Calculations were carried out with the unnamed plane-wave code at the PBE level for 14 crystals that contain antimony. The volume per atom, density and minimum optical phonon frequency obtained are listed below. Unlike the other quantities, the mean atomic mass follows from the composition alone and was not obtained from the calculations.

```
crystal	structure	volume per atom (Å³)	mean atomic mass (u)	density (g/cm³)	min. optical phonon at Γ (cm⁻¹)
Ni2WSb	Heusler	14.539	106	12.08	108.4
Ni3Sn2Sb2	C2/m	18.688	94	8.34	84.7
In5BiSb4	I-4m2	37.229	127	5.67	26.1
BaSb2O6	P-31m	16.331	53	5.39	85.6
GaInSbAs	R3m	30.070	95	5.26	40.1
GaInSbAs3	P3m1	28.658	89	5.13	43.2
AlIn2Sb3	P3m1	34.315	104	5.02	23.4
GaInSbP	P222_1	28.099	84	4.98	48.9
AlGa2Sb3	P3m1	30.055	89	4.90	29.0
Al2Ga3Sb5	R3m	30.065	87	4.82	32.2
MgZn3Sb2S	P4/mmm	24.727	71	4.76	-139.3
Al2GaSb3	Imm2	30.102	81	4.50	59.4
AlBSbP	P3m1	19.784	48	4.00	89.7
Na3SbSe4	I-43m	27.078	63	3.88	50.2
```

Among the crystals listed, the minimum optical phonon frequency is highest for Ni2WSb, at 108.4 cm⁻¹, and lowest for MgZn3Sb2S, at -139.3 cm⁻¹. Crystals with a higher minimum optical phonon frequency tend to have a smaller volume per atom. Not every pair fits. For Al2GaSb3 the minimum optical phonon frequency is 59.4 cm⁻¹ and the volume per atom is 30.102 Å³. For MgZn3Sb2S they are -139.3 cm⁻¹ and 24.727 Å³. The volume per atom of Al2GaSb3 is larger, although its minimum optical phonon frequency is higher. For the tabulated phonon frequencies, a negative sign marks an imaginary value. A structure that shows one or more such values is not stable in its present form.